Crystals that contain sulfur and their density, transverse speed of sound and elastic constant C33

We look at the density, transverse speed of sound and elastic constant C33 of 11 crystals that contain sulfur. The numbers are calculated, not measured. The method is MACE-MPA-0, and the program is MACE.

| crystal | density (g/cm³) | transverse speed of sound (km/s) | C33 (GPa) |
|---|---|---|---|
| CdHg4S5 (I-4m2) | 6.6 | 1.50 | 58 |
| Zn3Te2S (I-4m2) | 5.0 | 2.05 | 65 |
| Pb6SeS5 (P-3m1) | 7.4 | 1.81 | 70 |
| Hg7Se5S2 (R3m) | 7.4 | 1.34 | 72 |
| Mg4HgSe2S3 (R3m) | 3.6 | 2.08 | 79 |
| Zn2Cd2TeS3 (P3m1) | 4.8 | 1.82 | 94 |
| ZnCd2S3 (P3m1) | 4.4 | 2.02 | 101 |
| MgGeS3 (R-3) | 3.3 | 2.70 | 105 |
| Mg2ZnS3 (P3m1) | 2.6 | 2.91 | 105 |
| CdZnS2 (R3m) | 4.3 | 2.22 | 111 |
| CuSiAsS (R3m) | 4.2 | 2.65 | 132 |

CuSiAsS has the highest elastic constant C33 here, 132 GPa. CdHg4S5 has the lowest, 58 GPa. The elastic constant C33 and the transverse speed of sound tend to go together. A higher elastic constant C33 mostly comes with a higher transverse speed of sound. One exception is Hg7Se5S2 against Zn3Te2S. Hg7Se5S2 has the higher elastic constant C33 (72 GPa against 65 GPa). Yet its transverse speed of sound is lower: 1.34 km/s against 2.05 km/s. We see the same break with ZnCd2S3 and Mg4HgSe2S3. For ZnCd2S3, the elastic constant C33 is 101 GPa. For Mg4HgSe2S3, it is 79 GPa. So ZnCd2S3 has the higher elastic constant C33 of the two. Still, its transverse speed of sound is lower: 2.02 km/s for ZnCd2S3 and 2.08 km/s for Mg4HgSe2S3. A caution applies here. The calculations say nothing about whether each crystal can be made. Some are known only on paper.